Calculations with PBEsol in FLEUR gave the net spin moment per atom and density of states near the Fermi level shown below for 11 crystals of space group C2/m that contain platinum. Structures: relaxed in advance with PBE, not with the method used for these values. No calculation is needed for the mean atomic mass, which follows from the formula. Whether all listed crystals can be made is not established by these calculations. Some are known only on paper.

```
crystal     net moment per atom (μB)  mean atomic mass (u)  DOS within 0.2 eV of the Fermi level (states/eV per atom)
FeNi2Pt                         1.12                    92                                                        1.3
CoNi2Pt                         0.87                    93                                                        1.3
MnNi2Pt                         1.27                    92                                                        1.2
Fe3Ni5Pt2                       1.21                    85                                                        1.1
Fe4NiPtIr2                      1.44                   108                                                        1.1
CoPt                            1.14                   127                                                        1.0
Fe4Co2NiPt                      1.85                    74                                                        0.9
Fe2NiPt                         1.63                    91                                                        0.9
MnFeNi4Pt2                      1.21                    92                                                        0.7
Fe4NiPd2Pt                      1.64                    86                                                        0.7
Fe3CoPt4                        1.54                   126                                                        0.7
```

The net spin moment per atom and the density of states near the Fermi level tend to move in opposite directions. Where the net spin moment per atom is larger, the density of states near the Fermi level is mostly lower. Compare MnNi2Pt and CoPt. The net spin moment per atom is 1.27 μB for MnNi2Pt and 1.14 μB for CoPt, and the density of states near the Fermi level is 1.2 states/eV per atom for MnNi2Pt and 1.0 states/eV per atom for CoPt. The crystal with the larger net spin moment per atom thus has the higher density of states near the Fermi level, against the tendency.

Another deviation occurs between Fe4NiPtIr2 and MnFeNi4Pt2. The net spin moment per atom is larger for Fe4NiPtIr2 (1.44 μB) than for MnFeNi4Pt2 (1.21 μB), whereas the density of states near the Fermi level is higher for Fe4NiPtIr2 (1.1 states/eV per atom) than for MnFeNi4Pt2 (0.7 states/eV per atom). The 8 crystals that contain iron have a mean net spin moment per atom of 1.46 μB. The others average 1.09 μB.